# Crystals that contain boron: mean nearest-neighbour distance and density

The table that follows gathers 15 crystals that contain boron together with their mean nearest-neighbour distance and density. The values are not measured but calculated, with SevenNet-0+D3(BJ) as implemented in SevenNet. The mean atomic mass in the table is not a result of the calculations. It follows directly from the chemical formula.

```
crystal   structure  mean atomic mass (u)  mean nearest-neighbour distance (Å)  density (g/cm³)
LiGeBO4         I-4                 22.05                                 1.59             3.64
GaBP2         P-4m2                 35.62                                 2.08             3.91
BNO4            I-4                 14.80                                 1.39             2.88
ScB7N8           Cm                 14.54                                 1.48             2.59
BP         wurtzite                 20.89                                 1.95             3.03
AlB5N6         Amm2                 13.76                                 1.47             2.40
AlBAs2          R3m                 46.91                                 2.18             4.38
BN         wurtzite                 12.41                                 1.56             3.50
BPO4            I-4                 17.63                                 1.48             2.77
Ca3BN3       P4/mmm                 24.72                                 1.90             2.88
AlB2N3        P-6m2                 15.10                                 1.58             2.51
ScB5N6         Amm2                 15.25                                 1.50             2.69
SrB6          Pm-3m                 21.78                                 1.88             3.50
AlB5AsN5         Cm                 18.83                                 1.53             2.60
BSbO4           I-4                 32.76                                 1.55             4.07
```

On the whole, crystals with a larger mean nearest-neighbour distance also have a higher mean atomic mass, although the rule is not without exceptions. Consider BN and BPO4. The mean nearest-neighbour distance is 1.56 Å for BN and 1.48 Å for BPO4, so BN has the larger mean nearest-neighbour distance. Its mean atomic mass, however, is lower: 12.41 u, as against 17.63 u.